The table lists the volume per atom and bulk modulus of 10 crystals of three elements. All values were calculated with PET-OMat-S in UPET 0.3.1.

| crystal | structure | volume per atom (Å³) | bulk modulus (GPa) |
|---|---|---|---|
| CuAg3Sn2 | Immm | 19.959 | 71 |
| InCuPd2 | P3m1 | 16.414 | 110 |
| NbCrP8 | C2 | 16.188 | 113 |
| HfPtSi2 | Pmn2_1 | 15.678 | 158 |
| Nb3VP4 | Pmm2 | 15.552 | 172 |
| MnNi2Sb | Pm-3m | 14.369 | 121 |
| YSc2N3 | P2_1/m | 12.609 | 174 |
| Zr3CN2 | P-3m1 | 12.469 | 225 |
| MnFeNi2 | Pmmm | 11.715 | 129 |
| Fe2Co3Ni3 | Fmmm | 10.993 | 183 |

The bulk modulus of Zr3CN2 is 225 GPa, the highest in the table. The bulk modulus of CuAg3Sn2 is 71 GPa, the lowest. In most cases, a larger volume per atom goes with a lower bulk modulus. The tendency fails for HfPtSi2 and MnNi2Sb. Of the two, HfPtSi2 has the larger volume per atom, with 15.678 Å³ against 14.369 Å³. But the bulk modulus of HfPtSi2 is higher: 158 GPa against 121 GPa.